## Crystals of space group P2/m: formation energy and volume per atom

For 11 crystals of space group P2/m, the formation energy and volume per atom were computed at the PBEsol level with the unnamed plane-wave code. The results are collected in the table. Mean atomic masses are obtained from the formulas alone and were not calculated.

| crystal | formation energy (eV/atom) | mean atomic mass (u) | volume per atom (Å³) |
|---|---|---|---|
| HfTaW2O8 | −2.385 | 71 | 11.6 |
| MgSnPb2Te4 | −0.454 | 133 | 31.0 |
| InAgPBr | −0.186 | 83 | 21.7 |
| Co2CuAgSn4 | −0.043 | 96 | 18.2 |
| HfNbW2O8 | −2.389 | 64 | 11.6 |
| CoHgPt2O4 | −0.429 | 89 | 12.2 |
| TaNbW2 | −0.060 | 160 | 16.5 |
| Mn3Co2Ni7 | −0.040 | 58 | 10.6 |
| Ti2TaNbW4 | −0.035 | 138 | 16.1 |
| HfVW2O8 | −2.361 | 60 | 11.3 |
| ZrTa2C3 | −0.788 | 82 | 11.4 |

Where the mean atomic mass is higher, the volume per atom is, as a rule, larger too. An exception is formed by Ti2TaNbW4 and InAgPBr: the mean atomic mass of Ti2TaNbW4 (138 u) is higher than that of InAgPBr (83 u), yet its volume per atom (16.1 Å³) is smaller than that of InAgPBr (21.7 Å³). The mean volume per atom amounts to 11.7 Å³ among the 4 crystals that contain oxygen and to 17.9 Å³ among the rest. The volume per atom is 21.7 Å³ for InAgPBr and 11.4 Å³ for ZrTa2C3, a clear difference, even though the mean atomic mass is almost the same (83 u and 82 u). Among the crystals listed, MgSnPb2Te4 has the largest volume per atom, at 31.0 Å³, and Mn3Co2Ni7 the smallest, at 10.6 Å³.

Such calculations give no indication of whether every one of these crystals can be made, and some of them exist only on paper.